This entry gives formation energies for 12 crystals of space group P3m1 that contain carbon. The values come from rev-vdW-DF2 calculations in Quantum ESPRESSO 7.5. Unlike the other columns, the mean atomic mass is derived from the formula.

| crystal | formation energy (eV/atom) | mean atomic mass (u) |
|---|---|---|
| Si7SnC4 | 0.1235 | 30.3 |
| GePb2C3 | 1.3280 | 87.2 |
| Ge3Sn4Pb4C5 | 0.9061 | 98.8 |
| Si5Ge3PbC3 | 0.1673 | 50.1 |
| GeAs2Te5C | 0.4442 | 96.9 |
| Si2SnPbC2 | 0.0604 | 67.7 |
| Ge2Pb5C5 | 1.3561 | 103.4 |
| Ta3Ge2Sn3C4 | 0.4901 | 91.0 |
| Mo3Sn2Pb2C3 | 0.4556 | 97.6 |
| GeSn6C5 | 0.7616 | 70.4 |
| Nb2Si6Ge3C5 | 0.1001 | 39.5 |
| Si8GeC7 | -0.1292 | 23.8 |

Formation energy ranges from -0.1292 eV/atom for Si8GeC7 to 1.3561 eV/atom for Ge2Pb5C5. The mean atomic mass follows the formation energy in most cases. A higher formation energy tends to mean a higher mean atomic mass. An example that breaks the trend is GePb2C3, whose formation energy of 1.3280 eV/atom is higher than the 0.4556 eV/atom of Mo3Sn2Pb2C3, but whose mean atomic mass of 87.2 u is lower than the 97.6 u of Mo3Sn2Pb2C3. Split the table by whether the crystals contain silicon. The 5 that do have a mean formation energy of 0.0644 eV/atom. The others average 0.8202 eV/atom.